# Computed density and density of states near the Fermi level of crystals of four elements

The following 15 crystals of four elements were calculated with PBE. The program was CP2K 2026.2. The table shows their density and density of states near the Fermi level.

| crystal | structure | density (g/cm³) | DOS within 0.2 eV of the Fermi level (states/eV per atom) |
|---|---|---|---|
| GaSb2AsP2 | Imm2 | 4.51 | 0.3 |
| Ti3Ge3S2O2 | C2 | 4.78 | 0.6 |
| LaYB4C4 | P4/m | 4.81 | 0.2 |
| NaLaTi2Se6 | P4/mmm | 4.83 | 0.4 |
| Ga4Sb2PN | R3m | 5.10 | 0.2 |
| Al4NiCu2Ru | Pmmm | 6.24 | 0.4 |
| SnPbBiP | R3m | 6.66 | 0.4 |
| Ti2NbMoN4 | P3m1 | 6.95 | 0.6 |
| TaNbV2Si4 | Pmmm | 6.99 | 0.6 |
| HfTiSiGe | Pmm2 | 7.96 | 0.5 |
| TaNb3Sb2As2 | Cm | 8.98 | 0.3 |
| TaAlCoRh | P4mm | 11.14 | 0.7 |
| Ni3PdPt2Si2 | Pm | 11.65 | 0.5 |
| Hf4ZnPbC2 | P-6m2 | 12.06 | 0.4 |
| PtIr3Si3Ge | Pm | 12.81 | 0.3 |

No clear connection between the density of states near the Fermi level and the density can be seen here. The mean density is 9.85 g/cm³ among the 4 crystals that contain silicon. It is 6.91 g/cm³ among all other entries. At the top of the range lies PtIr3Si3Ge, with a density of 12.81 g/cm³. At the bottom lies GaSb2AsP2, with 4.51 g/cm³. The results say nothing about whether every crystal here can be made. Several may exist only on paper.